### Computed defect formation energy and density of states near the Fermi level in boron interstitials

We calculated the defect formation energy and density of states near the Fermi level of 9 boron interstitials with PBEsol in the unnamed plane-wave code and give the results in the table.

| crystal | crystal structure | defect | defect formation energy (eV) | DOS within 0.4 eV of the Fermi level (states/eV per atom) |
|---|---|---|---|---|
| Al3Rh2Ru | P4/mmm | B interstitial, cell of 25 atoms | 2.10 | 0.25 |
| ZrH2 | I4/mmm | B interstitial, cell of 25 atoms | 1.71 | 0.26 |
| ThIr2Si2 | P4/nmm | B interstitial, cell of 31 atoms | 1.48 | 0.40 |
| ThRu2B2 | Fddd | B interstitial, cell of 31 atoms | 1.47 | 0.41 |
| WMoB | P3m1 | B interstitial, cell of 28 atoms | -0.04 | 0.42 |
| HfTiMo2Si4 | C2/m | B interstitial, cell of 33 atoms | 0.42 | 0.42 |
| HfZn2 | cubic Laves | B interstitial, cell of 25 atoms | 1.39 | 0.75 |
| FeNi | P4/mmm | B interstitial, cell of 33 atoms | 0.54 | 0.83 |
| Ru | fcc | B interstitial, cell of 37 atoms | -0.21 | 1.00 |

The defect formation energy ranges from -0.21 eV for the B interstitial in Ru up to 2.10 eV for the B interstitial in Al3Rh2Ru. The density of states near the Fermi level and the defect formation energy tend to run against each other. A higher density of states near the Fermi level usually comes with a lower defect formation energy. This does not hold for the B interstitial in FeNi against the B interstitial in WMoB. With 0.83 states/eV per atom its density of states near the Fermi level is higher than the 0.42 states/eV per atom of the B interstitial in WMoB, but its defect formation energy is higher: 0.54 eV compared with -0.04 eV.